Here are 7 crystals with the cubic perovskite structure that contain hydrogen with their lattice parameter a and density. None of these numbers were measured. They come from PBE calculations run in GPAW. Unlike the other values, the mean atomic mass is fixed by the formula alone.

| crystal | mean atomic mass (u) | a (Å) | density (g/cm³) |
|---|---|---|---|
| KTiH3 | 18 | 3.9842 | 2.36 |
| KNbH3 | 27 | 3.9776 | 3.56 |
| KCrH3 | 19 | 3.9003 | 2.63 |
| ZnInH3 | 37 | 3.8620 | 5.28 |
| KCuH3 | 21 | 3.7323 | 3.38 |
| ZnAgH3 | 35 | 3.6620 | 5.96 |
| ZnCuH3 | 26 | 3.5250 | 5.01 |

KTiH3 has the largest lattice parameter a in the table, at 3.9842 Å. ZnCuH3 has the smallest, at 3.5250 Å. The lattice parameter a and the density tend to move in opposite directions. Where the lattice parameter a is larger, the density is usually lower.

Not every crystal fits. KNbH3 has a larger lattice parameter a than KCrH3, 3.9776 Å against 3.9003 Å. Yet its density is higher, 3.56 g/cm³ against 2.63 g/cm³. Split the table in two. The 4 crystals that contain potassium average 3.8986 Å in lattice parameter a, the rest 3.6830 Å.